## Numerical results for crystals of two elements: bulk moduli

For 8 crystals of two elements, the bulk moduli were calculated with rVV10, using the unnamed code, and are listed below. The calculations do not determine the mean atomic mass, which the formula gives.

```
crystal     structure  mean atomic mass (u)  bulk modulus (GPa)
Li2O     antifluorite                  10.0                  82
VN          rock salt                  32.5                 300
CoSi2        fluorite                  38.4                 170
PtAl2        fluorite                  83.0                 122
AuAl2        fluorite                  83.6                  97
PdIn        CsCl type                 110.6                 103
AuZn        CsCl type                 131.2                 111
MoPt2            Immm                 162.0                 255
```

VN shows the highest bulk modulus in the table, 300 GPa. The lowest bulk modulus, 82 GPa, belongs to Li2O. Ordering the crystals by bulk modulus gives no recognisable order in the mean atomic mass.